**Point defects in crystals that contain titanium: density of states near the Fermi level, maximum shift of a host atom and outward shift of the neighbours**

The table lists density of states near the Fermi level, maximum shift of a host atom and outward shift of the neighbours for 16 point defects in crystals that contain titanium, calculated with PBEsol in VASP.

| crystal | crystal structure | defect | DOS within 0.4 eV of the Fermi level (states/eV per atom) | max. shift of a host atom (Å) | mean outward shift of neighbours (Å) |
|---|---|---|---|---|---|
| TiIrSi2 | P2_1/m | Ti-on-Ir antisite, cell of 32 atoms | 0.6 | 0.27 | 0.067 |
| TiAs | P6_3/mmc | Ti vacancy, cell of 31 atoms | 0.5 | 0.15 | -0.103 |
| HfTi3Si4 | Pm | Si vacancy (site 1 of 4), cell of 31 atoms | 0.5 | 0.10 | -0.025 |
| Ti2TaAl5 | P4/mmm | Ta-on-Ti antisite (next to 12 Al), cell of 32 atoms | 0.5 | 0.04 | 0.004 |
| Ti2CoNi3Si6 | Amm2 | Ni-on-Si antisite (next to 2 Co, 2 Ni, 4 Si and 2 Ti), cell of 24 atoms | 0.5 | 0.19 | -0.024 |
| TiPdSi2 | Pmn2_1 | Pd-on-Ti antisite, cell of 32 atoms | 0.4 | 0.13 | -0.009 |
| TiN | rock salt | Ti vacancy, cell of 31 atoms | 0.4 | 0.06 | 0.035 |
| Zr2Ti3N5 | C2/m | Zr-on-Ti antisite (site 1 of 2), cell of 30 atoms | 0.4 | 0.06 | 0.058 |
| HfTiSi4 | Amm2 | Ti-on-Si antisite (site 4 of 4), cell of 30 atoms | 0.4 | 0.10 | 0.044 |
| HfTi3N4 | R-3m | Ti vacancy (site 2 of 2), cell of 31 atoms | 0.4 | 0.08 | 0.072 |
| Ti4CN3 | Cmmm | N vacancy (site 1 of 2), cell of 31 atoms | 0.4 | 0.12 | 0.098 |
| HfTi2CN2 | Imm2 | Ti-on-Hf antisite, cell of 30 atoms | 0.3 | 0.04 | -0.040 |
| Ti2NbCN2 | P3m1 | Ti vacancy (next to 6 N), cell of 23 atoms | 0.3 | 0.08 | 0.078 |
| Zr3HfTi2N6 | P-3m1 | Ti vacancy, cell of 47 atoms | 0.3 | 0.10 | 0.100 |
| TiSn3Se4S4 | C2/m | Sn-on-Se antisite, cell of 24 atoms | 0.3 | 0.48 | 0.183 |
| Sr3TiNb2O9 | P-3m1 | Sr vacancy (site 1 of 2), cell of 29 atoms | 0.2 | 0.15 | 0.041 |

Of the crystals listed, 7 contain nitrogen. Their mean maximum shift of a host atom is 0.08 Å, compared with 0.18 Å for the others. The maximum shift of a host atom varies without clear regard to the outward shift of the neighbours.